Density of states near the Fermi level and substitution energy of point defects in crystals that contain titanium

This entry covers 8 point defects in crystals that contain titanium. Their density of states near the Fermi level and substitution energy come from PBEsol calculations run in VASP.

| crystal | crystal structure | defect | DOS within 0.4 eV of the Fermi level (states/eV per atom) | substitution energy (eV) |
|---|---|---|---|---|
| TiMo3 | Pm-3n | W-doped, cell of 32 atoms | 0.884 | 0.1 |
| TiTaAl2 | Pmmm | Mo-doped, cell of 32 atoms | 0.650 | 0.1 |
| TiTa4Mo5 | P4/mmm | Hf-doped, cell of 40 atoms | 0.917 | 0.2 |
| ZrTiCoSi2 | I-4m2 | Hf-doped, cell of 25 atoms | 0.854 | 0.3 |
| Ti2CuAg | P4mm | Nb-doped, cell of 32 atoms | 0.619 | 0.5 |
| ZrTi3N4 | Pm-3m | V-doped, cell of 32 atoms | 0.421 | 0.9 |
| TiTaCN | R3m | S-doped, cell of 28 atoms | 0.344 | 2.4 |
| Ti4BS2N | P-3m1 | As-doped, cell of 32 atoms | 0.360 | 3.5 |

On average, the substitution energy comes to 2.3 eV for the 3 crystals that contain nitrogen and to 0.2 eV for the remaining ones. Crystals with a higher substitution energy mostly have a lower density of states near the Fermi level. It does not hold for Hf-doped TiTa4Mo5 and Mo-doped TiTaAl2. Here the crystal with the higher substitution energy, Hf-doped TiTa4Mo5 (0.2 eV against 0.1 eV), is also the one whose density of states near the Fermi level is higher (0.917 states/eV per atom against 0.650 states/eV per atom).